Here are 7 films with (010) faces that contain germanium together with their mean nearest-neighbour distance and surface energy. These values are calculated, not measured: the method is PET-OMAD-S, and the program is UPET 0.3.1.

<table>
<tr><th>crystal</th><th>crystal structure</th><th>film</th><th>mean nearest-neighbour distance (Å)</th><th>surface energy (J/m²)</th></tr>
<tr><td>ScZrGa2Ge2(010)</td><td>Amm2</td><td>9.7 Å</td><td>2.7359</td><td>1.343</td></tr>
<tr><td>ZrTiGe2(010)</td><td>Amm2</td><td>3.9 Å</td><td>2.6701</td><td>1.745</td></tr>
<tr><td>Sc2GeTe2Se2(010)</td><td>Imm2</td><td>8.5 Å</td><td>2.6565</td><td>0.328</td></tr>
<tr><td>Mo2Si3Ge(010)</td><td>Amm2</td><td>4.6 Å</td><td>2.5113</td><td>1.994</td></tr>
<tr><td>PtGe2(010)</td><td>Pnnm</td><td>9.3 Å</td><td>2.4689</td><td>1.237</td></tr>
<tr><td>Pt2SiGe(010)</td><td>Pmc2_1</td><td>18.3 Å</td><td>2.4183</td><td>1.866</td></tr>
<tr><td>Pt4SiGe(010)</td><td>C2/m</td><td>8.0 Å</td><td>2.4159</td><td>1.647</td></tr>
</table>

If we sort by mean nearest-neighbour distance, ScZrGa2Ge2(010) comes out on top with 2.7359 Å and Pt4SiGe(010) ends up last with 2.4159 Å. The mean nearest-neighbour distance and the surface energy do not seem to follow each other here in any clear way.